Crystals of space group C2/c that contain oxygen: calculated volume per atom and density

The table below lists the volume per atom and density of 8 crystals of space group C2/c that contain oxygen, calculated with MACE-MPA-0 in MACE. Unlike the other columns, the mean atomic mass is obtained from the formula rather than from the calculations.

```
crystal	volume per atom (Å³)	mean atomic mass (u)	density (g/cm³)
Li2CrO3	10.5	19.0	3.0
NaAlSi2O6	10.5	20.2	3.2
NaTiSi2O6	11.4	22.3	3.3
NaGaSi2O6	10.9	24.5	3.7
NaInSi2O6	12.1	29.0	4.0
Nb2O5	12.8	38.0	4.9
Li2TaNbO6	12.6	38.4	5.0
Ag3PO4	14.6	52.3	6.0
```

Crystals with a higher mean atomic mass tend to have a larger volume per atom as well. The comparison of NaGaSi2O6 with NaTiSi2O6 departs from the trend: the mean atomic mass is 24.5 u for NaGaSi2O6 and 22.3 u for NaTiSi2O6, but the volume per atom is 10.9 Å³ and 11.4 Å³, so NaGaSi2O6 has the smaller value. Along NaAlSi2O6 10.5 Å³, NaGaSi2O6 10.9 Å³, NaInSi2O6 12.1 Å³, where only one element changes down its group, the volume per atom increases throughout.